The table below gathers 11 crystals of space group Pmma and gives their net spin moment per atom and mean nearest-neighbour distance, all calculated with PBEsol in the unnamed code.

```
crystal,net moment per atom (μB),mean nearest-neighbour distance (Å)
VCrB4,0.2,1.89
MnFe3,1.8,2.38
FeNi,1.6,2.46
Nb2Co2CuAg,0.2,2.49
CoNiSn2,0.1,2.54
MnPtSe2,0.8,2.55
MnPtTeSe,0.8,2.61
Y2MnCo2Ni,0.5,2.62
MnPtTe2,0.8,2.73
TiAu,0.3,2.79
ThErAu2,0.6,2.99
```

Knowing the net spin moment per atom of a crystal here says little about its mean nearest-neighbour distance, as the two do not follow each other in any clear way.